Data: band gap and mean nearest-neighbour distance of films that contain zinc

The following 18 films that contain zinc are listed with their band gap and mean nearest-neighbour distance, as calculated in Quantum ESPRESSO with PBEsol.

```
crystal           crystal structure    film  band gap (eV)  mean nearest-neighbour distance (Å)
ZnCdF4(100)                    Cmmm  13.9 Å            2.5                                 2.05
ZnSiO3(001)                    C2/m  11.0 Å            2.9                                 1.77
ZnPbPN(11-20)                  P3m1   3.8 Å            0.5                                 2.06
ZnCdTe2(11-20)                 P3m1   6.6 Å            1.9                                 2.64
ZnCd2SeS2(100)                 Imm2   8.1 Å            1.7                                 2.37
ZnNiSb(110)            half-Heusler   8.3 Å            0.0                                 2.47
ZnSiN2(100)                  Pna2_1  13.1 Å            2.1                                 1.77
ZnCdSe2(11-20)                  R3m   4.1 Å            2.1                                 2.42
ZnPt3(111)               Cu3Au type   4.5 Å            0.0                                 2.69
Ti3Zn2O8(0001)                 R-3m   4.7 Å            2.6                                 1.91
Zn4CdSeS4(11-20)                R3m   7.8 Å            2.1                                 2.31
MgZnCdTe3(10-10)             P6_3mc  11.6 Å            1.6                                 2.69
MgZn2O3(11-20)                 P3m1   4.8 Å            2.0                                 1.89
Zn4HgS5(11-20)                  R3m   7.7 Å            1.8                                 2.29
Zr2ZnPd(110)                 P4/mmm   9.5 Å            0.0                                 2.81
V2Zn2O7(110)                   C2/m   5.0 Å            2.4                                 1.77
TiZnO3(11-20)                   R-3  10.1 Å            2.6                                 1.88
SrZnO2(001)                    Pnma  11.3 Å            1.9                                 2.05
```

In most cases, the larger the mean nearest-neighbour distance, the smaller the band gap. One exception: ZnCdTe2(11-20), with mean nearest-neighbour distance 2.64 Å, has a band gap of 1.9 eV, while ZnPbPN(11-20), with mean nearest-neighbour distance 2.06 Å, has 0.5 eV. So ZnCdTe2(11-20) has the larger mean nearest-neighbour distance but its band gap is larger. Compared with ZnSiN2(100), Ti3Zn2O8(0001) too has the larger mean nearest-neighbour distance (1.91 Å against 1.77 Å) but a band gap that is larger (2.6 eV against 2.1 eV). ZnCdF4(100) and ZnPbPN(11-20) have nearly the same mean nearest-neighbour distance (2.05 Å and 2.06 Å) but clearly different band gaps (2.5 eV and 0.5 eV).